**Elastic constant C33 and Poisson's ratio, computed for crystals that contain nickel**

Below you'll find the elastic constant C33 and Poisson's ratio of 15 crystals that contain nickel. Everything was calculated in LAMMPS 22 Jul 2025 at the EAM level.

| crystal | C33 (GPa) | Poisson's ratio |
|---|---|---|
| FeCo2Ni (P4/mmm) | 190 | 0.34 |
| Fe2Co5Ni (P4/mmm) | 181 | 0.35 |
| FeCoNi2 (R-3m) | 305 | 0.33 |
| FeNi2Pd (P4/mmm) | 179 | 0.34 |
| Fe2NiPd (P3m1) | 217 | 0.36 |
| Ni5Pd (P-3m1) | 228 | 0.32 |
| Ta2Ni (I4/mcm) | 194 | 0.36 |
| NiCu2Ag (I-4m2) | 123 | 0.42 |
| CoNiPt2 (I-4m2) | 280 | 0.38 |
| Co2NiCu (P4/mmm) | 214 | 0.32 |
| NiPdPt (P3m1) | 310 | 0.37 |
| Co2Ni3Cu3 (P-4m2) | 212 | 0.30 |
| Fe2Ni9Pt (P-3m1) | 332 | 0.32 |
| NiPd (P3m1) | 261 | 0.35 |
| Fe6Co6NiPt (P4mm) | 221 | 0.34 |

If you try to line up Poisson's ratio against elastic constant C33 here, no pattern really shows up. The highest elastic constant C33 in the table belongs to Fe2Ni9Pt, at 332 GPa, and the lowest to NiCu2Ag, at 123 GPa.